## Crystals of space group C2/m and their calculated densities

Calculations with VASP 6.6.1 at the r2SCAN level supply the densities of the 11 crystals of space group C2/m assembled in the table. Unlike the other entries, the mean atomic mass is taken from the formula rather than from the calculations.

```json
[
  {"crystal": "TaNb2P3", "density (g/cm³)": 7.9, "mean atomic mass (u)": 76.6},
  {"crystal": "AlWO4", "density (g/cm³)": 7.7, "mean atomic mass (u)": 45.8},
  {"crystal": "Zr6C5", "density (g/cm³)": 6.4, "mean atomic mass (u)": 55.2},
  {"crystal": "TiMo", "density (g/cm³)": 7.4, "mean atomic mass (u)": 71.9},
  {"crystal": "ZrTaCo4Si4", "density (g/cm³)": 8.0, "mean atomic mass (u)": 62.0},
  {"crystal": "Pd3Bi2Se2", "density (g/cm³)": 9.5, "mean atomic mass (u)": 127.9},
  {"crystal": "Nb3WO8", "density (g/cm³)": 7.0, "mean atomic mass (u)": 49.2},
  {"crystal": "Hg2Pb3Se5", "density (g/cm³)": 8.7, "mean atomic mass (u)": 141.8},
  {"crystal": "In2O3", "density (g/cm³)": 6.9, "mean atomic mass (u)": 55.5},
  {"crystal": "Ir3RuO8", "density (g/cm³)": 10.4, "mean atomic mass (u)": 67.1},
  {"crystal": "Si7C", "density (g/cm³)": 2.3, "mean atomic mass (u)": 26.1}
]
```

In most of these crystals a higher mean atomic mass is matched by a higher density, although this holds as a tendency rather than a rule. One departure from the trend concerns In2O3 and AlWO4. Although the mean atomic mass of In2O3 is higher, at 55.5 u compared with 45.8 u, its density is lower, 6.9 g/cm³ against 7.7 g/cm³. The lower density of In2O3 compared with AlWO4, despite its heavier atoms, follows from the space those atoms occupy, which amounts to 13.3 Å³ per atom against 9.9 Å³. Of the crystals in the table, Ir3RuO8 has the highest density, at 10.4 g/cm³, while Si7C has the lowest, at 2.3 g/cm³.